### Crystals of space group P3m1, computed density, band gap and mean nearest-neighbour distance

This entry records calculated density, band gap and mean nearest-neighbour distance for 10 crystals of space group P3m1. All values were obtained with LDA as implemented in SIESTA 5.4.2.

```
crystal        density (g/cm³)  band gap (eV)  mean nearest-neighbour distance (Å)
Pb3TeSeS                   8.3            0.4                               3.0241
Ge2BiSbTe5                 7.1            0.2                               2.9809
Al2InP3                    3.3            1.1                               2.3827
Zn2Cd4SeS5                 5.0            0.8                               2.4236
GaInP2                     4.6            0.6                               2.3996
InAgAuPd3                 13.1            0.0                               2.7078
NbVTeS3                    5.3            0.0                               2.4475
Ni2AgAuPd2Sn2             10.5            0.0                               2.4822
TaMoTe2Se2                 8.5            0.0                               2.6212
SiPbCO                     7.7            0.0                               1.9312
```

Of the crystals in the table, 3 contain indium. Their mean band gap is 0.6 eV, while that of the other crystals is 0.2 eV. There is a general tendency for the density to be lower in crystals whose band gap is larger. Comparing Pb3TeSeS with NbVTeS3 gives a counterexample. The band gap is larger for Pb3TeSeS (0.4 eV against 0.0 eV), while the density is higher (8.3 g/cm³ against 5.3 g/cm³).